**Table of density, band gap and formation energy: crystals that contain scandium**

We calculated density, band gap and formation energy for 15 crystals that contain scandium with PBEsol, running VASP. The values follow. Band gaps calculated with PBEsol are usually smaller than measured ones.

```
crystal      structure  density (g/cm³)  band gap (eV)  formation energy (eV/atom)
ScNbMnCo          P4mm             7.32          0.000                       -0.18
Sc3In2As3N8         Pm             4.93          0.491                       -0.41
Sc5Ga3        P6_3/mcm             4.42          0.000                       -0.54
LuSc3N           Pm-3m             5.69          0.000                       -0.63
ScPtSn2         P4/mmm            10.15          0.000                       -0.63
Sc3In5N8          P222             5.68          1.115                       -0.65
ScGa2InN4        P-42m             5.66          1.740                       -0.68
Sc2AsN            P3m1             3.78          0.976                       -1.09
ScAs          P6_3/mmc             4.06          0.000                       -1.15
ScNbCS             R3m             5.42          0.000                       -1.15
Sc6AlIn3N10         Pm             5.72          1.069                       -1.29
Y6ScGaN8          P2/m             5.91          0.234                       -1.63
Sc5Al3N8          Cmm2             4.26          0.486                       -1.73
ScPb2AsO6       P4/mmm             8.41          0.000                       -1.74
ScAuO3            C2/c             7.59          0.999                       -1.82
```

ScNbMnCo has the highest formation energy in the table, -0.18 eV/atom. The lowest belongs to ScAuO3, with -1.82 eV/atom. In these data, band gap does not follow formation energy in any clear way.